The table below lists the mean nearest-neighbour distance, band gap and formation energy of 9 crystals of three elements, calculated with r2SCAN in the unnamed code.

\begin{tabular}{lrrrr}
\hline
crystal & structure & mean nearest-neighbour distance (Å) & band gap (eV) & formation energy (eV/atom) \\
\hline
GeSb2Te4 & I-4m2 & 3.01 & 0.00 & 0.013 \\
B4AsP3 & R3m & 1.97 & 1.24 & -0.375 \\
UReB4 & Cmmm & 1.98 & 0.00 & -0.555 \\
Li9Sb2As & Immm & 2.69 & 1.17 & -0.748 \\
Li9SbAs2 & Immm & 2.67 & 1.37 & -0.765 \\
ZrTiN2 & C2 & 2.16 & 0.00 & -1.886 \\
CaTiO3 & I4/mcm & 2.04 & 2.74 & -3.433 \\
ScAlO3 & R-3c & 1.91 & 4.51 & -3.483 \\
Lu3NbO7 & Cmcm & 2.06 & 3.10 & -3.565 \\
\hline
\end{tabular}

In most cases, a larger band gap is accompanied by a lower formation energy. Compared with ZrTiN2, B4AsP3 has the larger band gap (1.24 eV against 0.00 eV) and nevertheless the higher formation energy (-0.375 eV/atom against -1.886 eV/atom), contrary to the tendency. Separating the 3 crystals that contain oxygen from the remainder gives mean values of the band gap of 3.45 eV and 0.63 eV, respectively.